## Calculated surface energy and mean nearest-neighbour distance for films with (11-20) faces that contain silver

The table covers 8 films with (11-20) faces that contain silver. Its columns give the surface energy and mean nearest-neighbour distance, computed with EAM in LAMMPS.

```
crystal,crystal structure,film,surface energy (J/m²),mean nearest-neighbour distance (Å)
Cu3AgPt(11-20),R3m,6.8 Å,1.738,2.5416
CoCu2Ag(11-20),P3m1,7.8 Å,1.422,2.5163
Ag3Pd(11-20),P-6m2,4.2 Å,1.249,2.7319
AlAg(11-20),WC type,8.9 Å,1.117,2.7676
Ag6Au(11-20),R-3,11.4 Å,1.111,2.8029
CuAg(11-20),P3m1,6.9 Å,1.091,2.5621
Al3Ag(11-20),P-6m2,10.1 Å,1.081,2.7719
Ag(11-20),R-3m,8.6 Å,1.078,2.8090
```

The largest mean nearest-neighbour distance belongs to Ag(11-20), with 2.8090 Å. The smallest mean nearest-neighbour distance belongs to CoCu2Ag(11-20), with 2.5163 Å. Crystals with a higher surface energy tend to have a smaller mean nearest-neighbour distance. The rule is not strict. AlAg(11-20) is an exception. Its surface energy is higher than that of CuAg(11-20) (1.117 J/m² against 1.091 J/m²). Yet its mean nearest-neighbour distance is larger: 2.7676 Å against 2.5621 Å.